Below are 9 point defects in crystals that contain tungsten with their defect formation energy, maximum shift of a host atom and outward shift of the neighbours, all calculated with MACE-MPA-0+D3(BJ) using MACE 0.3.16.

```
crystal       crystal structure                                                                   defect  defect formation energy (eV)  max. shift of a host atom (Å)  mean outward shift of neighbours (Å)
W3MoS8                     Pmm2                          S-on-W antisite (site 1 of 3), cell of 24 atoms                         5.083                          0.116                                 0.012
W4Se5S3                    P3m1                         Se-on-W antisite (site 3 of 4), cell of 36 atoms                         4.218                          0.199                                 0.118
WSeS                      P-6m2                        Se-on-W antisite (next to 6 Se), cell of 24 atoms                         4.104                          0.234                                 0.138
WMo3Se8                    Pmm2                               Se vacancy (site 3 of 4), cell of 23 atoms                         2.939                          0.038                                -0.005
WMo3Te2Se3S3                 Pm                               Se vacancy (site 3 of 3), cell of 23 atoms                         2.893                          0.128                                 0.033
WMoTe2S2                  P-6m2  Te vacancy, −0.75% biaxial strain in the (0001) plane, cell of 23 atoms                         1.677                          0.114                                -0.070
WMoSe4                    P-6m2                                       W-on-Mo antisite, cell of 24 atoms                         0.246                          0.132                                -0.004
W2Mo2Se7S                    Cm                         S-on-Se antisite (site 5 of 7), cell of 24 atoms                        -0.397                          0.051                                -0.040
W4SeS7                     P3m1                                       S-on-Se antisite, cell of 48 atoms                        -0.610                          0.049                                -0.024
```

The highest defect formation energy belongs to the S-on-W antisite in W3MoS8, at 5.083 eV, and the lowest defect formation energy to the S-on-Se antisite in W4SeS7, at -0.610 eV. Where the defect formation energy is higher, the outward shift of the neighbours tends to be larger as well. An exception: the S-on-W antisite in W3MoS8 has a higher defect formation energy than the Se-on-W antisite in WSeS (5.083 eV against 4.104 eV), and still its outward shift of the neighbours of 0.012 Å is smaller than that of the Se-on-W antisite in WSeS, 0.138 Å. Another exception follows from the Te vacancy in WMoTe2S2 and the S-on-Se antisite in W4SeS7. Although the Te vacancy in WMoTe2S2 has a higher defect formation energy (1.677 eV, against -0.610 eV for the S-on-Se antisite in W4SeS7), its outward shift of the neighbours is smaller: -0.070 Å against -0.024 Å.